The elastic constant C11 and elastic constant C33 of crystals that contain vanadium from calculation

The table below collects the elastic constant C11 and elastic constant C33 of 9 crystals that contain vanadium, all of which were calculated at the MACE-MPA-0 level with MACE 0.3.16.

| crystal | C11 (GPa) | C33 (GPa) |
|---|---|---|
| V2WC3 (I4/mmm) | 546.61 | 625.89 |
| Ta2V2WC5 (R-3m) | 563.75 | 504.66 |
| HfNbVN3 (I4mm) | 465.28 | 465.84 |
| VCrO3 (R-3) | 324.22 | 284.18 |
| VAl (P4/mmm) | 276.68 | 280.26 |
| NbVSiC (P4/mmm) | 379.50 | 272.23 |
| TiV2Si2C5 (R3m) | 327.79 | 245.67 |
| Zr2VN (P6_3/mmc) | 98.21 | 204.45 |
| Cs4VBiCl12 (R-3m) | 15.70 | 4.96 |

At one end of the range of elastic constants C11 stands Ta2V2WC5 with 563.75 GPa, at the other Cs4VBiCl12 with 15.70 GPa. On the whole, the elastic constant C33 and the elastic constant C11 rise together: where the elastic constant C33 is higher, the elastic constant C11 is usually higher too.

One departure from the trend concerns VCrO3 and NbVSiC. Although the elastic constant C33 of VCrO3 is higher, at 284.18 GPa compared with 272.23 GPa, its elastic constant C11 is lower, 324.22 GPa against 379.50 GPa. The 4 crystals that contain carbon have a mean elastic constant C11 of 454.41 GPa, compared with 236.02 GPa for the remainder.